For 7 crystals of space group R-3c, the Grüneisen parameter, transverse speed of sound and elastic constant C11 were calculated with PET-OMAD-S. The program used was UPET. The table below shows the results.

| crystal | Grüneisen parameter at 300 K | transverse speed of sound (km/s) | C11 (GPa) |
|---|---|---|---|
| InF3 | 0.64 | 2.09 | 40.4 |
| GaF3 | 0.73 | 3.15 | 83.0 |
| AlF3 | 0.74 | 4.31 | 103.4 |
| In2S3 | 1.30 | 2.22 | 121.1 |
| CdCO3 | 1.21 | 2.67 | 186.0 |
| MgCO3 | 1.13 | 4.91 | 263.7 |
| Ga2O3 | 1.44 | 3.80 | 373.5 |

- Of all crystals in the table, Ga2O3 has the largest Grüneisen parameter and InF3 the smallest.
- Crystals with a larger Grüneisen parameter mostly have a higher elastic constant C11 as well. This is a tendency, not a strict rule.
- Compare In2S3 and MgCO3. In2S3 has the larger Grüneisen parameter, 1.30 against 1.13. Its elastic constant C11, however, is lower: 121.1 GPa against 263.7 GPa.